**Elastic constant C13 and bulk modulus in a set of crystals of space group I-4m2**

I used VASP 6.6.1 with r2SCAN to calculate the elastic constant C13 and bulk modulus of 15 crystals of space group I-4m2, and the table lists the results. I obtained the mean atomic mass from the formula, not from the calculations.

```
crystal	mean atomic mass (u)	C13 (GPa)	bulk modulus (GPa)
ScAl2N3	23.5	152.4	186.65
AlIn2N3	49.8	134.4	161.21
Ga3AsP2	57.7	57.9	83.61
In3SbAs2	102.7	40.4	51.96
Al2GaP3	36.1	66.0	90.04
AlGa2As3	65.2	52.4	74.11
In2CuBiSe2	110.0	41.6	49.62
Al2GaAs3	58.1	53.9	75.15
Mg3Hg2Se5	86.9	44.2	50.10
In2AgAsSe2	95.1	45.2	53.29
GaIn2Bi2P	124.7	35.7	46.65
In3As2N	84.7	60.1	74.48
Al2BAsP2	33.6	67.6	100.16
In2BAsP2	62.9	60.5	81.14
Al3AsP2	36.3	63.5	86.16
```

The elastic constant C13 is highest for ScAl2N3 and lowest for GaIn2Bi2P, with values of 152.4 GPa and 35.7 GPa. A higher elastic constant C13 usually goes together with a higher bulk modulus in this table. Compared with In3SbAs2, In2CuBiSe2 has a higher elastic constant C13, 41.6 GPa against 40.4 GPa. Its bulk modulus, however, is lower: 49.62 GPa for In2CuBiSe2 and 51.96 GPa for In3SbAs2. The mean elastic constant C13 is 115.6 GPa for the 3 crystals that contain nitrogen and 52.4 GPa for the others.